### Crystals that contain aluminium: calculated density, formation energy and mean nearest-neighbour distance

Below are calculated values of the density, formation energy and mean nearest-neighbour distance for 10 crystals that contain aluminium. The method is PBE, and the program is VASP. The mean atomic mass follows directly from the formula. No calculation is needed for it.

| crystal | density (g/cm³) | formation energy (eV/atom) | mean atomic mass (u) | mean nearest-neighbour distance (Å) |
|---|---|---|---|---|
| TaAlPb2O6 (P4/mmm) | 9.5 | -2.210 | 71.8 | 2.1070 |
| AlGa5Sb3N3 (Pm) | 4.7 | -0.088 | 65.2 | 2.1774 |
| Al5As2P3 (R3m) | 2.9 | -0.565 | 37.8 | 2.4063 |
| Al12SbAs8P3 (Cm) | 3.4 | -0.481 | 47.4 | 2.4401 |
| Al6NiCu (P-6m2) | 3.9 | -0.113 | 35.5 | 2.4891 |
| Al2Ga5InAs8 (Cm) | 4.7 | -0.347 | 69.8 | 2.4935 |
| AlGa4Sb5 (I-4) | 5.1 | -0.162 | 91.5 | 2.6914 |
| Al3Ga4InSb8 (P3m1) | 4.9 | -0.135 | 90.5 | 2.7035 |
| MnAlGa2 (Heusler) | 5.6 | 0.146 | 55.3 | 2.7770 |
| TaAl2Ag (I4/mmm) | 8.5 | 0.131 | 85.7 | 2.8344 |

Of all crystals in the table, MnAlGa2 has the highest formation energy, at 0.146 eV/atom. The lowest formation energy belongs to TaAlPb2O6, at -2.210 eV/atom. The formation energy and the mean nearest-neighbour distance tend to rise together. Where the formation energy is higher, the mean nearest-neighbour distance is mostly larger too. AlGa5Sb3N3 and Al2Ga5InAs8 go against this tendency. The formation energy of AlGa5Sb3N3 is higher, -0.088 eV/atom against -0.347 eV/atom. Yet its mean nearest-neighbour distance is smaller, 2.1774 Å against 2.4935 Å.